### Elastic constant C12, minimum optical phonon frequency and elastic constant C11 of crystals that contain indium

The table below lists the elastic constant C12, minimum optical phonon frequency and elastic constant C11 of 16 crystals that contain indium, calculated with PET-OMat-S in UPET 0.3.1.

| crystal | C12 (GPa) | min. optical phonon at Γ (cm⁻¹) | C11 (GPa) |
|---|---|---|---|
| MgInSb (half-Heusler) | 44 | 84.8 | 27.9 |
| In7Pd2Sn3 (P3m1) | 44 | 24.2 | 58.8 |
| InAuBi (half-Heusler) | 62 | 77.7 | 63.2 |
| ErYInCd (F-43m) | 52 | 96.6 | 66.3 |
| NaGdInHg (P4/nmm) | 16 | 25.7 | 66.8 |
| InAuTe2 (R3m) | 43 | 27.7 | 68.6 |
| BaInCuH6 (F-43m) | 35 | 122.1 | 78.5 |
| InGe2BiP4 (I-4) | 61 | 57.9 | 90.8 |
| La3In4Cl (I4/mcm) | 19 | 51.8 | 92.7 |
| InCu2Ag (F-43m) | 97 | 104.1 | 93.4 |
| InCu2Sb (P-6m2) | 70 | 107.7 | 116.4 |
| InNi2Au2 (P3m1) | 113 | 12.8 | 127.8 |
| Nb15In (Pm-3m) | 130 | 88.1 | 218.5 |
| ScInN2 (P-6m2) | 142 | 134.2 | 219.0 |
| CrInO3 (R3c) | 130 | 141.3 | 305.9 |
| NaInB2C2 (P-3m1) | 123 | -66.5 | 441.0 |

As a tendency, a higher elastic constant C11 went with a higher elastic constant C12 in this table. Comparing La3In4Cl with InAuBi gave an exception. La3In4Cl had a higher elastic constant C11, 92.7 GPa against 63.2 GPa, and still an elastic constant C12 that was lower, 19 GPa against 62 GPa.

The trend also failed for NaGdInHg and MgInSb. Although NaGdInHg had a higher elastic constant C11 than MgInSb (66.8 GPa vs. 27.9 GPa), the elastic constant C12 of NaGdInHg (16 GPa) was lower than that of MgInSb (44 GPa). A similar elastic constant C11 did not mean a similar elastic constant C12: La3In4Cl had 92.7 GPa and 19 GPa, InCu2Ag had 93.4 GPa and 97 GPa.

A negative entry in the phonon table marked an imaginary frequency, and such an entry showed that the structure was not stable in this form.